Calculated density of states near the Fermi level and Fermi velocity of crystals that contain nickel

Here I collect 14 crystals that contain nickel together with their density of states near the Fermi level and Fermi velocity. All values come from my own LDA calculations in FLEUR. I should add that the structures themselves were relaxed earlier with PBE, not with the method used for these values.

```json
[
  {"crystal": "NiSiGe", "structure": "half-Heusler", "DOS within 0.2 eV of the Fermi level (states/eV per atom)": 0.342, "mean Fermi velocity (×10⁵ m/s)": 7.8},
  {"crystal": "TaNi3", "structure": "I4/mmm", "DOS within 0.2 eV of the Fermi level (states/eV per atom)": 0.384, "mean Fermi velocity (×10⁵ m/s)": 4.3},
  {"crystal": "AlNiCuAu", "structure": "F-43m", "DOS within 0.2 eV of the Fermi level (states/eV per atom)": 0.433, "mean Fermi velocity (×10⁵ m/s)": 8.0},
  {"crystal": "Al2NiRh", "structure": "P4/mmm", "DOS within 0.2 eV of the Fermi level (states/eV per atom)": 0.438, "mean Fermi velocity (×10⁵ m/s)": 4.5},
  {"crystal": "AlNiCuPt", "structure": "F-43m", "DOS within 0.2 eV of the Fermi level (states/eV per atom)": 0.499, "mean Fermi velocity (×10⁵ m/s)": 6.4},
  {"crystal": "NiSi", "structure": "P6_3/mmc", "DOS within 0.2 eV of the Fermi level (states/eV per atom)": 0.508, "mean Fermi velocity (×10⁵ m/s)": 6.8},
  {"crystal": "NiSi", "structure": "rock salt", "DOS within 0.2 eV of the Fermi level (states/eV per atom)": 0.615, "mean Fermi velocity (×10⁵ m/s)": 7.7},
  {"crystal": "Ni3Sb", "structure": "Fm-3m", "DOS within 0.2 eV of the Fermi level (states/eV per atom)": 0.681, "mean Fermi velocity (×10⁵ m/s)": 5.1},
  {"crystal": "ZrNi", "structure": "Cmcm", "DOS within 0.2 eV of the Fermi level (states/eV per atom)": 0.712, "mean Fermi velocity (×10⁵ m/s)": 3.1},
  {"crystal": "NiIrSi", "structure": "half-Heusler", "DOS within 0.2 eV of the Fermi level (states/eV per atom)": 0.875, "mean Fermi velocity (×10⁵ m/s)": 3.4},
  {"crystal": "MnCoNiPd", "structure": "Pmmm", "DOS within 0.2 eV of the Fermi level (states/eV per atom)": 1.405, "mean Fermi velocity (×10⁵ m/s)": 2.2},
  {"crystal": "Ni2AuIr", "structure": "Pmmm", "DOS within 0.2 eV of the Fermi level (states/eV per atom)": 1.628, "mean Fermi velocity (×10⁵ m/s)": 1.9},
  {"crystal": "NiPt3", "structure": "Cu3Au type", "DOS within 0.2 eV of the Fermi level (states/eV per atom)": 1.724, "mean Fermi velocity (×10⁵ m/s)": 2.8},
  {"crystal": "NiPt", "structure": "CsCl type", "DOS within 0.2 eV of the Fermi level (states/eV per atom)": 1.729, "mean Fermi velocity (×10⁵ m/s)": 3.1}
]
```

As a rough rule, the higher the density of states near the Fermi level, the lower the Fermi velocity, with some exceptions. Compare NiSi (rock salt) and TaNi3. The density of states near the Fermi level is 0.615 states/eV per atom for NiSi (rock salt) and 0.384 states/eV per atom for TaNi3, the Fermi velocity 7.7 ×10⁵ m/s and 4.3 ×10⁵ m/s. Here the crystal with the higher density of states near the Fermi level has the higher Fermi velocity, contrary to the trend.

I find the highest Fermi velocity for AlNiCuAu, at 8.0 ×10⁵ m/s, and the lowest for Ni2AuIr, at 1.9 ×10⁵ m/s. Among the 4 crystals that contain silicon, the Fermi velocity averages 6.4 ×10⁵ m/s. Among the others it averages 4.1 ×10⁵ m/s.